For this table we calculated the volume per atom, maximum zone-centre phonon frequency without LO shift and density of 11 crystals that contain iridium, using MACE-MPA-0 as implemented in MACE 0.3.16.

| crystal | volume per atom (Å³) | max. phonon at Γ, no LO shift (cm⁻¹) | density (g/cm³) |
|---|---|---|---|
| SrEu2IrO6 (Fm-3m) | 15.34 | 782.69 | 7.4 |
| FeIrBi2O6 (P4mm) | 13.89 | 610.95 | 9.1 |
| Ir4Si3Ge (Pm) | 14.79 | 419.73 | 13.0 |
| Co5Ir3Si8 (Cm) | 12.82 | 411.72 | 8.9 |
| Ni4Ir4Si5Ge3 (Pm) | 13.96 | 390.95 | 10.1 |
| Al3Ir2 (P-3m1) | 15.85 | 339.65 | 9.8 |
| CoIrGe2 (P2_1) | 13.87 | 275.62 | 11.9 |
| FeIr2Sn3 (Cmmm) | 19.35 | 228.26 | 11.4 |
| Cu3Ir (Pmm2) | 12.73 | 222.58 | 12.5 |
| V3Ir (Pm-3n) | 13.43 | 213.54 | 10.7 |
| Ir3Mo7 (P3m1) | 15.25 | 185.82 | 13.6 |

If you sort by density, Ir3Mo7 comes out on top with 13.6 g/cm³, while SrEu2IrO6 sits at the bottom with 7.4 g/cm³. There is a general trend in the table for the density to be lower where the maximum zone-centre phonon frequency without LO shift is higher.

One exception is Ir4Si3Ge. Its maximum zone-centre phonon frequency without LO shift is higher than that of V3Ir (419.73 cm⁻¹ against 213.54 cm⁻¹), yet its density is higher (13.0 g/cm³ against 10.7 g/cm³). Similar maximum zone-centre phonon frequency without LO shift does not guarantee similar density: Ir4Si3Ge has 419.73 cm⁻¹ and 13.0 g/cm³, while Co5Ir3Si8 has 411.72 cm⁻¹ and 8.9 g/cm³.